**Shear modulus, mean nearest-neighbour distance and elastic constant C13 of crystals of space group I-4m2 from calculation**

Using UPET 0.3.1, we computed the shear modulus, mean nearest-neighbour distance and elastic constant C13 of 12 crystals of space group I-4m2 at the PET-OMat-S level. The results are listed in the table.

| crystal | shear modulus (GPa) | mean nearest-neighbour distance (Å) | C13 (GPa) |
|---|---|---|---|
| CoRuB2 | 84 | 1.979 | 235 |
| CdCo4O5 | 27 | 2.023 | 109 |
| MgCd4O5 | 23 | 2.165 | 89 |
| CeFeRuP2 | 84 | 2.458 | 83 |
| LaCoAgSi2 | 56 | 2.614 | 80 |
| Li2NiCuO4 | 77 | 1.959 | 67 |
| Ga2InAs2P | 34 | 2.489 | 44 |
| AlIn2As3 | 29 | 2.587 | 41 |
| Hg3SeS2 | 16 | 2.623 | 40 |
| In5SbP4 | 26 | 2.619 | 40 |
| Be4CdTe5 | 30 | 2.505 | 36 |
| Zn2HgTe3 | 18 | 2.718 | 32 |

A larger mean nearest-neighbour distance is, for most of the crystals, accompanied by a lower elastic constant C13. This trend is not without exceptions. MgCd4O5 has a larger mean nearest-neighbour distance than Li2NiCuO4 (2.165 Å against 1.959 Å), yet its elastic constant C13 is higher (89 GPa against 67 GPa). LaCoAgSi2 and Ga2InAs2P provide another counterexample, since LaCoAgSi2 combines the larger mean nearest-neighbour distance of the two (2.614 Å vs. 2.489 Å) with an elastic constant C13 that is higher than that of Ga2InAs2P (80 GPa vs. 44 GPa). Although the mean nearest-neighbour distance is almost identical for CoRuB2 (1.979 Å) and Li2NiCuO4 (1.959 Å), the elastic constant C13 differs markedly, at 235 GPa and 67 GPa, respectively.